### Computed work function and density of states near the Fermi level for films with (100) faces that contain silicon

Each row of the table is one of 11 films with (100) faces that contain silicon. The columns give the work function and density of states near the Fermi level. These are results of RPBE calculations in SIESTA 5.4.2. The crystal structures were relaxed beforehand with PBEsol.

```
crystal         crystal structure    film  work function (eV)  DOS within 0.2 eV of the Fermi level (states/eV per atom)
HfCoNiSi2(100)              I-4m2   5.5 Å                 4.2                                                       0.98
CoAuSiGe(100)              Pmn2_1   5.4 Å                 4.2                                                       0.64
Ti2Si3Ge(100)                  C2   4.2 Å                 4.0                                                       0.59
TiPtSi2(100)               Pmn2_1   4.0 Å                 4.3                                                       0.55
WMoSi4(100)                  C2/m   7.8 Å                 4.3                                                       0.51
W2MoSi6(100)                 C2/m   7.8 Å                 4.3                                                       0.51
HfTiSi2(100)               Pmn2_1   5.5 Å                 3.6                                                       0.51
NiPtSiGe(100)              Pmn2_1   7.0 Å                 4.5                                                       0.47
NiSi(100)                    Pnma  10.2 Å                 4.6                                                       0.43
W3Si4Ge2(100)                C2/m   6.0 Å                 4.7                                                       0.39
PtSi(100)                    Pnma  11.2 Å                 4.8                                                       0.28
```

PtSi(100) has the largest work function, with 4.8 eV. HfTiSi2(100) has the smallest, with 3.6 eV. Compare the density of states near the Fermi level with the work function. Where the density of states near the Fermi level is higher, the work function tends to be smaller. Compare HfCoNiSi2(100) with HfTiSi2(100). HfCoNiSi2(100) has a density of states near the Fermi level of 0.98 states/eV per atom, HfTiSi2(100) one of 0.51 states/eV per atom. Still, HfCoNiSi2(100) has a larger work function, with 4.2 eV against 3.6 eV. Take the 3 crystals that contain titanium. Their work functions average 4.0 eV. The remaining crystals average 4.5 eV.